**How crystals of space group P3m1 compare in minimum direct gaps**

For 9 crystals of space group P3m1, we calculated the minimum direct gaps. The calculations used HSE06@PBE and were carried out in GPAW. The atomic positions and cells come from an earlier relaxation with r2SCAN. The mean atomic mass needs no simulation. Each formula determines it.

```
crystal,minimum direct gap (eV),mean atomic mass (u)
AlGa3Sb4,0.7,90.4
Al8Sb3As3P2,0.8,54.2
Al2In3BN6,1.7,41.1
BePb2SeS2,2.0,94.4
MgZnTe2,2.1,86.2
CaZn2CdO4,2.3,43.4
Zn4CdS5,2.5,53.4
Al2AsP,3.0,40.0
Mg4SiGeO8,5.9,23.3
```

The minimum direct gap is largest for Mg4SiGeO8 (5.9 eV) and smallest for AlGa3Sb4 (0.7 eV). Crystals with a higher mean atomic mass tend to have a smaller minimum direct gap. The tendency does not hold for BePb2SeS2 and Al8Sb3As3P2. Of the two, BePb2SeS2 has the higher mean atomic mass, at 94.4 u compared with 54.2 u. But its minimum direct gap of 2.0 eV is larger than the 0.8 eV of Al8Sb3As3P2. On average, the minimum direct gap is 1.6 eV for the 4 crystals that contain aluminium. For the rest, it is 3.0 eV.